Volume per atom and density in crystals of space group Cmmm, calculated values

Each row gives one of 14 crystals of space group Cmmm, with the volume per atom and density calculated with AM05 in VASP.

| crystal | volume per atom (Å³) | density (g/cm³) |
|---|---|---|
| Ti4CN3 | 9.42 | 5.41 |
| Sc2GaInN4 | 11.16 | 6.14 |
| ScNbO4 | 11.99 | 4.66 |
| Zr4CN3 | 12.01 | 7.24 |
| SiPbN2F2 | 12.12 | 6.88 |
| Al3Ni | 13.86 | 4.18 |
| Al3Cu | 14.69 | 4.08 |
| Al2Mo | 14.88 | 5.58 |
| Li7Ge2 | 15.09 | 2.37 |
| TiMo3 | 15.31 | 9.11 |
| TiAl2 | 15.55 | 3.62 |
| TaNbW12 | 15.72 | 18.72 |
| TaAl2 | 15.78 | 8.24 |
| VCoSe4 | 18.57 | 6.35 |

Of the crystals listed, VCoSe4 has the largest volume per atom, at 18.57 Å³, and Ti4CN3 the smallest, at 9.42 Å³. Across these crystals, the density gives no clear guide to the volume per atom. The mean atomic mass in u, divided by the volume per atom in Å³ and multiplied by 1.6605, gives the density in g/cm³. The 4 crystals that contain nitrogen have a mean volume per atom of 11.18 Å³. The others average 15.14 Å³.